# Films with (010) faces: maximum atomic spin moment, work function, density of states near the Fermi level and surface energy

This table collects calculated maximum atomic spin moment, work function, density of states near the Fermi level and surface energy for 8 films with (010) faces, obtained with PBE as implemented in SIESTA 5.4.2.

```json
[
  {"crystal": "TiTaO4(010)", "crystal structure": "Cmmm", "film": "13.6 Å", "max. spin moment of an atom (μB)": 0.58, "work function (eV)": 4.225, "DOS within 0.2 eV of the Fermi level (states/eV per atom)": 0.4, "surface energy (J/m²)": 0.50},
  {"crystal": "Co3NiCu(010)", "crystal structure": "Imm2", "film": "5.3 Å", "max. spin moment of an atom (μB)": 1.88, "work function (eV)": 4.482, "DOS within 0.2 eV of the Fermi level (states/eV per atom)": 1.3, "surface energy (J/m²)": 2.52},
  {"crystal": "FeCoB2(010)", "crystal structure": "P2_1/m", "film": "9.0 Å", "max. spin moment of an atom (μB)": 2.10, "work function (eV)": 4.850, "DOS within 0.2 eV of the Fermi level (states/eV per atom)": 0.6, "surface energy (J/m²)": 3.17},
  {"crystal": "FeNiB2(010)", "crystal structure": "Amm2", "film": "5.8 Å", "max. spin moment of an atom (μB)": 2.16, "work function (eV)": 4.416, "DOS within 0.2 eV of the Fermi level (states/eV per atom)": 0.6, "surface energy (J/m²)": 3.07},
  {"crystal": "FeNi(010)", "crystal structure": "Cmmm", "film": "10.8 Å", "max. spin moment of an atom (μB)": 3.05, "work function (eV)": 4.161, "DOS within 0.2 eV of the Fermi level (states/eV per atom)": 0.8, "surface energy (J/m²)": 2.56},
  {"crystal": "Fe2NiPt(010)", "crystal structure": "C2/m", "film": "8.0 Å", "max. spin moment of an atom (μB)": 3.18, "work function (eV)": 4.014, "DOS within 0.2 eV of the Fermi level (states/eV per atom)": 1.0, "surface energy (J/m²)": 2.35},
  {"crystal": "MnNiP(010)", "crystal structure": "Pnma", "film": "3.4 Å", "max. spin moment of an atom (μB)": 3.39, "work function (eV)": 4.306, "DOS within 0.2 eV of the Fermi level (states/eV per atom)": 0.7, "surface energy (J/m²)": 1.77},
  {"crystal": "MnIrSi(010)", "crystal structure": "Pnma", "film": "7.7 Å", "max. spin moment of an atom (μB)": 3.91, "work function (eV)": 4.550, "DOS within 0.2 eV of the Fermi level (states/eV per atom)": 0.6, "surface energy (J/m²)": 2.31}
]
```

In this set of crystals, the density of states near the Fermi level does not follow the maximum atomic spin moment in any clear way. At 3.91 μB, the maximum atomic spin moment of MnIrSi(010) is the largest in the table, while TiTaO4(010) has the smallest, 0.58 μB.